The band gap, electron affinity and ionisation energy of 6 sheets that contain tellurium are listed below. They were computed with CP2K 2026.2, using PBE. Before these calculations, the structures were relaxed with r2SCAN.

| crystal | band gap (eV) | electron affinity (eV) | ionisation energy (eV) |
|---|---|---|---|
| PbSb2Te4 | 0.752 | 4.420 | 5.2 |
| Pb3BiSb5Te12 | 0.804 | 4.429 | 5.2 |
| Pb3Bi2Sb4Te12 | 0.813 | 4.408 | 5.2 |
| Pb3Bi5SbTe12 | 0.943 | 4.421 | 5.4 |
| GaTe | 1.521 | 3.460 | 5.0 |
| Ga3TeSe2 | 1.638 | 3.778 | 5.4 |

Most crystals with a larger band gap have a smaller electron affinity. The rule is not strict. Pb3BiSb5Te12 does not fit the pattern when set beside PbSb2Te4. Its band gap is larger (0.804 eV against 0.752 eV). Its electron affinity is larger (4.429 eV against 4.420 eV). The 3 crystals that contain bismuth have a mean electron affinity of 4.419 eV. For the others, the mean is 3.886 eV.